Table 1 lists the mean nearest-neighbour distance and ionisation energy of 14 sheets that contain tellurium. I calculated all values with PBE+D3(BJ) in GPAW 26.7.0.

```
crystal	form	mean nearest-neighbour distance (Å)	ionisation energy (eV)
ZrTe5	2 layers	2.89	4.4
BiSb7Te12	2 layers	3.02	4.7
Nb4SiTe4	single layer	2.68	4.8
SbAsTe2Se	single layer	2.87	4.8
Ga5InTe6	single layer	2.59	5.0
Bi2Te3	parallel, Te over Bi	3.09	5.0
Sb2Te2S	single layer	2.89	5.0
BiAsTe2Se	single layer	2.91	5.1
Bi2Te2Se	turned 180°, Te over Te	3.02	5.2
Bi2Te2S	turned 180°, Te over Te	3.00	5.2
InTe	turned 180°, Te over Te	2.81	5.2
Sb2TeSe2	parallel, Se over Se	2.90	5.2
Bi2Sb2Te3Se3	single layer	2.93	5.2
BiSbTeSe2	turned 180°, Se over Te	2.90	5.3
```

At 3.09 Å, the mean nearest-neighbour distance of Bi2Te3 is the largest in the table. The smallest mean nearest-neighbour distance, 2.59 Å, belongs to Ga5InTe6. I see no systematic connection between the ionisation energy and the mean nearest-neighbour distance in these data. I find a clear difference in ionisation energy between ZrTe5 and BiSbTeSe2, 4.4 eV against 5.3 eV, even though their mean nearest-neighbour distances are close at 2.89 Å and 2.90 Å.